# Crystals that contain lead: calculated Debye temperature, formation energy and shear modulus

For 7 crystals that contain lead I computed Debye temperature, formation energy and shear modulus at the PBEsol level in GPAW. The table gives the values.

| crystal | structure | elastic Debye temperature (K) | formation energy (eV/atom) | shear modulus (GPa) |
|---|---|---|---|---|
| Cs2CdPbI6 | Fm-3m | 117 | -1.1603 | 7.8 |
| KPbF3 | cubic perovskite | 214 | -2.3871 | 14.8 |
| BaPbBi2 | P4/mmm | 145 | -0.4979 | 18.9 |
| SiGe2Pb | P-4m2 | 249 | 0.2122 | 30.1 |
| HfNiPb | half-Heusler | 296 | -0.3948 | 73.4 |
| Nb6SiPb | Pm-3 | 365 | -0.1601 | 76.1 |
| BaZr2PbO6 | P4/mmm | 475 | -2.9384 | 87.2 |

No clear connection between the shear modulus and the formation energy shows up in these results. The highest formation energy in the table belongs to SiGe2Pb (0.2122 eV/atom), the lowest to BaZr2PbO6 (-2.9384 eV/atom).